Results for crystals of the CsCl type, elastic constant C11 and volume per atom

All 9 crystals of the CsCl type in the table were run with r2SCAN in GPAW 26.7.0, and the columns give elastic constant C11 and volume per atom.

```
crystal	C11 (GPa)	volume per atom (Å³)
LaMg	45.2	31.648
ZnCu	141.8	12.547
GaCo	288.6	11.596
ZrZn	154.0	18.333
GaIr	322.0	13.903
AlRh	318.7	13.364
SrHg	51.0	31.523
BaHg	42.8	36.562
InAg	55.5	20.626
```

There is a tendency for volume per atom and elastic constant C11 to move in opposite directions: where the volume per atom is larger, the elastic constant C11 is usually lower. Against the tendency, GaIr and ZnCu stand the other way round in elastic constant C11: GaIr has the larger volume per atom (13.903 Å³ vs. 12.547 Å³), but an elastic constant C11 of 322.0 GPa, which is higher than 141.8 GPa. The largest volume per atom in the table belongs to BaHg at 36.562 Å³, and the smallest to GaCo at 11.596 Å³.